The table below lists the band gap, effective hole mass and density of 17 crystals of four elements. All values were calculated with PBEsol in VASP. Whether all of these crystals can be made is not something these calculations can tell. Some of them are known only on paper.

```
crystal      structure  band gap (eV)  hole mass (mₑ)  density (g/cm³)
Y2ScAl2N5          R3m          2.156           2.157             4.10
NaLaHf2O6         Amm2          3.661           1.387             7.57
ZnGaInTe4          I-4          0.943           0.175             5.81
Y2BeAs2Te        P-6m2          0.680           0.285             4.48
Al6Sb4AsP           Pm          0.500           0.201             3.93
ScTi2AuO6         Pmm2          1.258           1.415             6.07
Cs2Pb2Br5Cl     I4/mmm          1.452           0.141             4.68
Mg6TeSeS4         P3m1          1.108           0.449             2.69
Al2AgAuS4          I-4          1.243           0.603             4.92
Na2Cd3Se2S2       Cmm2          1.028           0.360             4.29
MgZn4Se2S3         R3m          1.624           0.355             4.24
Ca2Zn2S3O         Pmm2          1.567           0.446             3.81
AlGaCu2Se4         I-4          0.518           0.197             5.23
CaInAsO         P6_3mc          0.752           0.196             4.87
LaAl2BiO6     P4_2/mcm          2.848           1.030             7.70
LaYH2O4             Pm          3.856           2.205             5.13
HfSi2SnO8           Pm          2.301           1.675             6.65
```

In most cases, a larger band gap goes together with a larger effective hole mass. One exception: Cs2Pb2Br5Cl has a larger band gap than Y2BeAs2Te (1.452 eV against 0.680 eV), while the effective hole mass of Cs2Pb2Br5Cl is smaller (0.141 mₑ against 0.285 mₑ). The largest effective hole mass in the table belongs to LaYH2O4 (2.205 mₑ), and the smallest belongs to Cs2Pb2Br5Cl (0.141 mₑ). Taking the 3 crystals that contain yttrium as one group, their mean effective hole mass is 1.549 mₑ. The remaining crystals have a mean of 0.616 mₑ.